# Computed lattice parameter a and density for crystals of space group P-6 that contain germanium

The table below lists the lattice parameter a and density of 19 crystals of space group P-6 that contain germanium, as calculated with SevenNet-0 in SevenNet 0.13.0.

```
crystal      a (Å)  density (g/cm³)
Hf3Fe3GePb2   7.42           12.188
Ti3V3Si2Ge    6.78            5.373
Hf3Co3SiGe2   6.36           10.897
Hf3Ge3N8      8.58            6.890
Co3W3Si2Ge    6.06           12.095
Pt6Si2Ge      6.52           15.678
Ni3Pd3Si2Ge   6.07            8.806
Pd6Si2Ge      6.51            9.490
Fe6SiGeB      6.23            7.565
Ti3Ir3Si2Ge   6.41           10.430
Zr3Co3SiGe2   6.39            7.458
Ta3Co3SiGe2   6.17           11.791
Ti3Co3Si2Ge   6.09            6.269
Ge3Sn3N8      8.57            5.459
Si3Ge3N8      7.88            4.240
Pt6SiGe2      6.61           15.810
Ti3Pt3Si2Ge   6.47           10.206
Co3Pd3Si2Ge   6.01            8.897
Ti3Co3SiGe2   6.11            6.722
```

A comparison of density and lattice parameter a across the table reveals no clear trend. For the 3 entries that contain nitrogen, the mean lattice parameter a amounts to 8.34 Å, as against 6.39 Å for the remainder.